# The minimum direct gaps of crystals that contain tellurium

For 10 crystals that contain tellurium, we calculated the minimum direct gaps with LDA, using GPAW 26.7.0. The results are collected in the table that follows. These calculations start from structures that had already been relaxed, using rVV10 rather than the method applied here. The mean atomic mass was not computed in the calculations but derived from the formula.

\begin{tabular}{lrrr}
\hline
crystal & structure & minimum direct gap (eV) & mean atomic mass (u) \\
\hline
Sc4GeTe7 & P-3m1 & 1.0 & 95.5 \\
WMoTe4 & C2/m & 0.9 & 131.7 \\
WTe2 & P6\_3/mmc & 0.9 & 146.3 \\
W4Te7Se & Pm & 0.8 & 142.3 \\
Ge4TeSeS2 & Pm & 0.7 & 70.2 \\
BiTeS2 & C2 & 0.5 & 100.2 \\
InGeBi3Te7 & P3m1 & 0.5 & 142.3 \\
PdPtTe4O10 & P-1 & 0.3 & 60.7 \\
SnBiSbTe4 & R3m & 0.2 & 137.1 \\
Sn2Pb6Te3Se5 & Pm & 0.2 & 141.1 \\
\hline
\end{tabular}

There is no evident pattern connecting the minimum direct gap with the mean atomic mass among these crystals. Of the crystals in the table, 3 contain tungsten. Their mean minimum direct gap is 0.9 eV, against 0.5 eV for the others.